Calculations with r2SCAN in GPAW 26.7.0 gave volume per atom and density for 9 crystals of space group C2/m. The table collects the results. Unlike the other columns, the mean atomic mass follows directly from the formula.

| crystal | volume per atom (Å³) | mean atomic mass (u) | density (g/cm³) |
|---|---|---|---|
| K2MoO4 | 18.00 | 34.0 | 3.14 |
| Na6ZnSn2 | 27.98 | 49.0 | 2.91 |
| Hf2Ti3N5 | 10.49 | 57.1 | 9.03 |
| CaHfPd4P4 | 16.88 | 76.8 | 7.56 |
| ZrWSn2Se8 | 26.59 | 95.4 | 5.95 |
| Hf6CN5 | 11.78 | 96.1 | 13.54 |
| Ta6WC7 | 11.01 | 96.7 | 14.59 |
| Ta6WSi7 | 15.99 | 104.7 | 10.87 |
| Ta6WGe7 | 17.57 | 127.0 | 12.00 |

In most pairs of crystals, the one with the higher density has the smaller volume per atom. Compare Hf6CN5 with Hf2Ti3N5. The density of Hf6CN5 is higher: 13.54 g/cm³ against 9.03 g/cm³. The volume per atom of Hf6CN5 is larger: 11.78 Å³ against 10.49 Å³. Hf6CN5 gives each atom more room than Hf2Ti3N5 does. Its density is nevertheless higher. Heavier atoms account for this, with 96.1 u for Hf6CN5 and 57.1 u for Hf2Ti3N5. Mass per atom divided by volume per atom gives the density.